Here are 14 crystals that contain lanthanum with their band gap and density, calculated with SCAN using VASP 6.6.1. Calculations of this kind don't show whether all of these crystals can actually be made, and some of them exist only on paper.

| crystal | structure | band gap (eV) | density (g/cm³) |
|---|---|---|---|
| LaScSi2O7 | C2 | 5.252 | 4.183 |
| LaLuO3 | P3m1 | 4.634 | 8.404 |
| LaLuO3 | R-3c | 4.477 | 8.174 |
| LaLuY2O6 | Pm | 4.416 | 6.989 |
| LaScAl2O6 | P-3m1 | 3.935 | 4.708 |
| La3AgGeS7 | P6_3 | 2.309 | 4.885 |
| La3AgSiS7 | P6_3 | 2.267 | 4.680 |
| KLaSn2O6 | P4/mmm | 2.194 | 6.365 |
| LaSO | Cmce | 1.889 | 5.338 |
| LaAl2 | cubic Laves | 0.000 | 4.783 |
| LaFeAsO | P4/nmm | 0.000 | 6.984 |
| LaSb | rock salt | 0.000 | 6.196 |
| LaCo2Ge2 | I4/mmm | 0.000 | 7.995 |
| La3Si2 | P4/mbm | 0.000 | 5.611 |

Of all the crystals here, LaLuO3 (P3m1) has the highest density (8.404 g/cm³) and LaScSi2O7 the lowest (4.183 g/cm³). For these crystals, the band gap does not follow the density in any obvious way.

Taking the 3 crystals that contain lutetium, the mean density is 7.856 g/cm³, against 5.612 g/cm³ for the rest. Although LaLuY2O6 and LaFeAsO are nearly matched in density (6.989 g/cm³ and 6.984 g/cm³), their band gap is quite different, 4.416 eV for LaLuY2O6 and 0.000 eV for LaFeAsO.